We consider 6 crystals with the cubic perovskite structure. Their lattice parameter a and elastic constant C12 were calculated at the optB88-vdW level with VASP and are listed in the table.

| crystal | a (Å) | C12 (GPa) |
|---|---|---|
| YAlO3 | 3.70 | 122.6 |
| HfPbO3 | 4.13 | 90.2 |
| PbTiO3 | 3.95 | 121.4 |
| SnPbO3 | 4.10 | 93.1 |
| PbZrO3 | 4.17 | 88.2 |
| SrTiO3 | 3.93 | 101.4 |

The values of the elastic constant C12 span a range between PbZrO3, at 88.2 GPa, and YAlO3, at 122.6 GPa. A larger lattice parameter a is mostly accompanied by a lower elastic constant C12 in this set, though not in every case. PbTiO3 runs against this trend. Its lattice parameter a is larger than that of SrTiO3 (3.95 Å against 3.93 Å), yet its elastic constant C12 is higher (121.4 GPa against 101.4 GPa).